Computed formation energy, lattice parameter a and density of crystals with the Heusler structure

I ran PET-OMat-S calculations in UPET 0.3.1 for 6 crystals with the Heusler structure, and the table gives the formation energy, lattice parameter a and density that came out of them.

| crystal | formation energy (eV/atom) | a (Å) | density (g/cm³) |
|---|---|---|---|
| Eu2AlHg | -0.392 | 7.7060 | 7.715 |
| AlFe2Re | -0.113 | 5.8256 | 10.915 |
| FeRh2Sn | -0.238 | 6.2622 | 10.288 |
| Mg2ZnPd | -0.417 | 6.4586 | 5.434 |
| CaCdPd2 | -0.562 | 6.7838 | 7.773 |
| ZrNi2Sn | -0.518 | 6.3002 | 8.694 |

The lattice parameter a ranges from 5.8256 Å for AlFe2Re to 7.7060 Å for Eu2AlHg. Crystals with a larger lattice parameter a mostly have a lower density. The tendency does not hold for Eu2AlHg and Mg2ZnPd. The lattice parameter a of Eu2AlHg is 7.7060 Å and that of Mg2ZnPd is 6.4586 Å, but the density of Eu2AlHg, 7.715 g/cm³, is higher than the 5.434 g/cm³ of Mg2ZnPd.